Point defects in crystals that contain lutetium: change in volume per atom and distance to the site's neighbours

For this table we took 9 point defects in crystals that contain lutetium and ran PET-OMat-S calculations in UPET to get their change in volume per atom and distance to the site's neighbours.

| crystal | crystal structure | defect | change in volume (%) | mean distance to neighbours (Å) |
|---|---|---|---|---|
| LuBi | rock salt | 6.25% Hf | −1.1 | 3.05 |
| LuVO4 | I4_1/a | Sc-doped, cell of 24 atoms | −1.6 | 2.27 |
| LuAl3N4 | P3m1 | 8.33% Cd | 2.7 | 2.22 |
| NaLuO2 | I4_1/amd | Pb-doped, cell of 32 atoms | 3.5 | 2.43 |
| LuBi2ClO4 | P4/mmm | 25% Ti | −3.0 | 1.94 |
| LuYTa2O8 | P2 | Hf-doped, cell of 24 atoms | 0.6 | 2.11 |
| LuRuB4 | Pbam | 3.12% C | −0.4 | 1.74 |
| LuSc3N4 | R-3m | Zr-doped, cell of 32 atoms | 0.3 | 2.26 |
| LuAsO4 | I4_1/amd | Ge-doped, cell of 48 atoms | 0.4 | 1.77 |

Here change in volume per atom did not follow distance to the site's neighbours in either direction in any clear way. LuBi with 6.25% Hf stood out with the largest distance to the site's neighbours of the set, 3.05 Å, and LuRuB4 with 3.12% C with the smallest distance to the site's neighbours, 1.74 Å.